Listed below are gap between filled and empty levels and change in volume per atom for 6 hydrogen-doped crystals that contain germanium. None of the values is measured, since all come from PBEsol calculations in the unnamed code.

```
crystal    crystal structure                     defect  gap between filled and empty levels (eV)  change in volume (%)
HfGeO4                P6_3mc  H-doped, cell of 36 atoms                                       0.7                 0.670
Ge                  P6_3/mmc  H-doped, cell of 48 atoms                                       0.0                −2.276
MgZnGe2O6                 R3  H-doped, cell of 40 atoms                                       0.0                 1.502
GeNi2O4               spinel  H-doped, cell of 28 atoms                                       0.1                −0.206
GeO2                  P3_121  H-doped, cell of 27 atoms                                       0.4                 1.669
GeSnO4                  P2/c  H-doped, cell of 24 atoms                                       0.0                 2.261
```

No systematic trend links the change in volume per atom to the gap between filled and empty levels in this set.